# Table of formation energy, mean nearest-neighbour distance and density for crystals of space group C2

The following 9 crystals of space group C2 were calculated with PBEsol. The program was Quantum ESPRESSO. The table shows their formation energy, mean nearest-neighbour distance and density.

```
crystal	formation energy (eV/atom)	mean nearest-neighbour distance (Å)	density (g/cm³)
Ga3AsP2O12	-1.9490	1.6384	3.77
MgZn3Ge4O12	-1.7681	1.8070	5.25
CsRbRe2N4F4	-1.1161	1.9940	5.65
MgCu2GeSe2S2	-0.5477	2.3122	4.52
AlGa2As2P	-0.3833	2.3959	4.39
ZrTi2NbSi6Ge2	-0.6110	2.5693	5.50
ZrTi3Si4Ge4	-0.5778	2.5734	5.79
ZrNbSi2Ge2	-0.5766	2.6286	6.70
BaSrGa4Te8	-0.7264	2.7588	5.55
```

Of all entries, ZrNbSi2Ge2 has the highest density (6.70 g/cm³). At the other end stands Ga3AsP2O12, with 3.77 g/cm³. On the whole, the mean nearest-neighbour distance is larger where the density is higher. This is a tendency, not a law. MgZn3Ge4O12 is an exception. Its density is higher than that of AlGa2As2P (5.25 g/cm³ against 4.39 g/cm³). Yet its mean nearest-neighbour distance, 1.8070 Å, is smaller than that of AlGa2As2P, 2.3959 Å. A similar density does not imply a similar mean nearest-neighbour distance. For CsRbRe2N4F4 the values are 5.65 g/cm³ and 1.9940 Å. For BaSrGa4Te8 they are 5.55 g/cm³ and 2.7588 Å.